Computed electron affinity, band gap and ionisation energy for a set of films that contain selenium

The electron affinity, band gap and ionisation energy given below for 12 films that contain selenium were obtained from PBE calculations performed with SIESTA 5.4.2. The structures employed here were taken from earlier relaxations performed with PBEsol.

```
crystal,crystal structure,film,electron affinity (eV),band gap (eV),ionisation energy (eV)
SnPb4Se5(100),I4/mmm,4.3 Å,3.13,1.39,4.52
Be3HgSe2S2(11-20),R3m,3.6 Å,3.33,2.95,6.28
LiGaSeS(100),Pmn2_1,3.9 Å,3.37,2.46,5.83
SnSe(110),rock salt,4.2 Å,3.49,1.19,4.69
Cd3HgTe3Se(11-20),R3m,6.8 Å,3.58,1.53,5.12
Cd5Te4Se(010),R3m,9.1 Å,3.62,1.63,5.25
Pb4Se3S(110),P4/mmm,15.1 Å,3.64,0.72,4.35
ZnSe2(110),Pa-3,8.8 Å,4.16,1.01,5.17
PdPtSe4(010),P2_1/c,5.9 Å,4.24,0.99,5.23
Ag8SeO3(111),–,"11 Å, Se at the surface",4.29,0.65,4.94
LiAsSe2(010),Cc,13.5 Å,4.43,0.67,5.10
Zr3Sn3Se2S10(110),–,"8 Å, Se at the surface",5.13,0.72,5.84
```

The band gap and the electron affinity are inversely correlated in this set: a larger band gap is mostly accompanied by a smaller electron affinity. A comparison of LiGaSeS(100) and SnPb4Se5(100) runs against this tendency. LiGaSeS(100) has the larger band gap of the two (2.46 eV against 1.39 eV), while its electron affinity (3.37 eV) is larger than that of SnPb4Se5(100) (3.13 eV). The band gap ranges from 0.65 eV for Ag8SeO3(111) to 2.95 eV for Be3HgSe2S2(11-20).